Crystals that contain magnesium with their calculated elastic constant C33, band gap and Debye temperature

Listed are 10 crystals that contain magnesium and their elastic constant C33, band gap and Debye temperature. The calculations used PBEsol and were carried out in VASP.

| crystal | structure | C33 (GPa) | band gap (eV) | elastic Debye temperature (K) |
|---|---|---|---|---|
| MgHgSe2 | R3m | 72.0 | 0.2 | 174.82 |
| MgScInC2 | P-4m2 | 217.6 | 0.6 | 395.30 |
| SrMgSe2 | P4/mmm | 115.5 | 0.9 | 303.84 |
| MgPbO3 | R3c | 185.4 | 1.0 | 430.62 |
| SrMg2As2 | P-3m1 | 89.4 | 1.2 | 352.14 |
| Mg2ZnCdTe4 | P-4m2 | 53.9 | 1.4 | 182.43 |
| Mg2TeSe | R3m | 67.3 | 1.7 | 207.76 |
| BaMgS2 | R-3m | 102.9 | 1.7 | 300.10 |
| Mg4TiSiO8 | P3m1 | 314.9 | 4.5 | 623.48 |
| Rb2MgF4 | I4/mmm | 76.8 | 6.4 | 313.59 |

At one end of the elastic constant C33 column stands Mg4TiSiO8 with 314.9 GPa. At the other end stands Mg2ZnCdTe4 with 53.9 GPa. The elastic constant C33 mostly follows the Debye temperature. A higher Debye temperature usually comes with a higher elastic constant C33.

Compare SrMg2As2 with SrMgSe2. With 352.14 K against 303.84 K, SrMg2As2 has the higher Debye temperature. Its elastic constant C33, however, is lower, at 89.4 GPa against 115.5 GPa. Rb2MgF4 and BaMgS2 also go against the tendency. Rb2MgF4 has the higher Debye temperature (313.59 K against 300.10 K), yet its elastic constant C33 is lower than that of BaMgS2: 76.8 GPa against 102.9 GPa.